For 6 crystals that contain barium, we calculated minimum optical phonon frequency, density and maximum zone-centre phonon frequency without LO shift with HSE06 as implemented in VASP 6.6.1, and the results are collected below.

| crystal | structure | min. optical phonon at Γ (cm⁻¹) | density (g/cm³) | max. phonon at Γ, no LO shift (cm⁻¹) |
|---|---|---|---|---|
| BaSnO3 | cubic perovskite | 126.04 | 7.2 | 626 |
| BaSr3O4 | Pm-3m | 94.12 | 5.3 | 305 |
| BaS2 | Immm | 97.75 | 3.7 | 503 |
| Ba2TiPbO6 | Fm-3m | 75.29 | 7.4 | 756 |
| BaSrTe2 | R-3m | 77.68 | 4.9 | 133 |
| Ba2HfSe2S2 | I4/mmm | 58.68 | 5.6 | 345 |

Of all entries, Ba2TiPbO6 has the highest density, at 7.4 g/cm³, and BaS2 the lowest, at 3.7 g/cm³. The density and the maximum zone-centre phonon frequency without LO shift tend to go up together: where the density is higher, the maximum zone-centre phonon frequency without LO shift is mostly higher as well.

The tendency does not hold for BaSr3O4 compared with BaS2. Although the density of BaSr3O4 is higher, at 5.3 g/cm³ against 3.7 g/cm³, its maximum zone-centre phonon frequency without LO shift of 305 cm⁻¹ is lower than the 503 cm⁻¹ of BaS2. The 3 crystals that contain oxygen have a mean density of 6.6 g/cm³, and the others one of 4.7 g/cm³.